**Elastic constant C13, Poisson's ratio and Debye temperature across a set of crystals of two elements**

Using UPET with PET-OMat-S, the elastic constant C13, Poisson's ratio and Debye temperature were calculated for 12 crystals of two elements, and the results are gathered in the table.

```
crystal,C13 (GPa),Poisson's ratio,elastic Debye temperature (K)
Al5Mo (R32),108.6,0.2183,632
SiO2 (P3_221),15.9,0.0960,574
TaN (NiAs type),234.8,0.2836,516
Co3Pd (R-3m),96.0,0.2942,436
Si9Pb (R3m),39.6,0.2467,423
CoCu (R-3m),87.2,0.3173,415
ReW3 (P4/mmm),222.0,0.3036,352
NbW4 (I4/mmm),176.5,0.3150,340
CdS (wurtzite),37.2,0.3518,220
Ge3Pb (P-4m2),34.9,0.2831,212
Ta2Ag (CdI2 type),92.2,0.3915,207
Tl4C3 (R-3m),32.9,0.3048,204
```

In this set the Debye temperature and the Poisson's ratio pull in opposite directions: where the Debye temperature is higher, the Poisson's ratio is mostly lower. Not every crystal follows this pattern. Compare CoCu and Ge3Pb, whose Debye temperature values are 415 K and 212 K, respectively. Although the Debye temperature of CoCu is higher, its Poisson's ratio (0.3173) is higher than that of Ge3Pb (0.2831). Likewise, the Debye temperature of CdS (220 K) is higher than that of Tl4C3 (204 K), even though the Poisson's ratio of CdS is higher: 0.3518 against 0.3048.